## Table of Fermi velocity and maximum atomic spin moment for crystals that contain nickel

The table lists Fermi velocity and maximum atomic spin moment for 7 crystals that contain nickel, calculated at the SCAN level with VASP. All crystal structures are those relaxed with PBEsol before the present runs.

| crystal | structure | mean Fermi velocity (×10⁵ m/s) | max. spin moment of an atom (μB) |
|---|---|---|---|
| FeNi3 | Pmmm | 4.07 | 2.98 |
| FeNi | WC type | 3.96 | 2.75 |
| CoNiRu2 | P-6m2 | 3.70 | 1.56 |
| CoNiCu2 | P4mm | 3.53 | 1.90 |
| Ni3Pt | R-3m | 3.35 | 0.83 |
| Fe2NiRu | P2/m | 2.96 | 2.92 |
| Fe2NiRu | P4/mmm | 2.08 | 2.95 |

The Fermi velocity of FeNi3, 4.07 ×10⁵ m/s, is the highest Fermi velocity listed, while that of Fe2NiRu (P4/mmm), 2.08 ×10⁵ m/s, is the lowest Fermi velocity. No clear link between maximum atomic spin moment and Fermi velocity appears among these crystals. A close maximum atomic spin moment, 2.92 μB against 2.95 μB, does not give Fe2NiRu (P2/m) and Fe2NiRu (P4/mmm) a close Fermi velocity, which is 2.96 ×10⁵ m/s against 2.08 ×10⁵ m/s.